## Crystals of space group P-4m2 that contain phosphorus: lattice parameter a, band gap and density

This table covers 6 crystals of space group P-4m2 that contain phosphorus. It shows lattice parameter a, band gap and density. These were computed with vdW-DF-cx, using SIESTA. The mean atomic mass is not a calculated result. It follows from the formula.

```
crystal	mean atomic mass (u)	a (Å)	band gap (eV)	density (g/cm³)
Al3CuP2Se2	45.55	3.92	0.9	3.51
ZrPCl	52.55	4.46	0.5	4.11
Al3CuP2Te2	57.70	4.07	0.6	3.96
GaIn5P6	69.14	4.15	0.6	4.55
In2AsP	83.88	4.27	0.0	5.04
In2SbP	95.59	4.42	0.0	5.18
```

Sort the crystals by lattice parameter a. The band gap then mostly falls along the list. So a larger lattice parameter a tends to go with a smaller band gap. The tendency does not hold for ZrPCl and In2AsP. The lattice parameter a is 4.46 Å for ZrPCl and 4.27 Å for In2AsP. The band gap is 0.5 eV for ZrPCl and 0.0 eV for In2AsP, so larger for ZrPCl. The largest lattice parameter a in the table belongs to ZrPCl. The smallest belongs to Al3CuP2Se2.